# Poisson's ratio, transverse speed of sound and minimum direct gap of crystals that contain boron

The table lists the Poisson's ratio, transverse speed of sound and minimum direct gap of 14 crystals that contain boron, calculated with PBEsol in VASP.

```
crystal           Poisson's ratio  transverse speed of sound (km/s)  minimum direct gap (eV)
LiBF4 (P-43m)               0.330                               2.5                      9.1
Al2GaB3N6 (P31m)            0.262                               6.0                      4.0
AlB3N4 (Amm2)               0.217                               7.9                      3.3
HfBN2Cl (I-4m2)             0.403                               2.2                      3.2
LiBS2 (I-42d)               0.281                               4.0                      2.2
BPSe4 (I-4)                 0.225                               2.1                      1.5
Sc2InBN4 (P2/m)             0.270                               3.7                      1.2
B3AsP2 (Pmm2)               0.142                               6.3                      1.1
GaInBN3 (Imm2)              0.289                               4.0                      1.1
B4SbAsP2 (Pmm2)             0.158                               5.2                      0.7
GaB2P3 (Imm2)               0.189                               5.3                      0.6
Ga2BP3 (I-4m2)              0.233                               4.1                      0.6
InB3P4 (I-42m)              0.206                               4.9                      0.5
AlB3P4 (Amm2)               0.203                               6.0                      0.4
```

Poisson's ratio and transverse speed of sound are negatively correlated in this set: crystals whose Poisson's ratio is higher mostly have a lower transverse speed of sound. One exception concerns GaInBN3 and BPSe4. The Poisson's ratio is higher for GaInBN3 (0.289) than for BPSe4 (0.225), whereas the transverse speed of sound is higher for GaInBN3 (4.0 km/s) than for BPSe4 (2.1 km/s).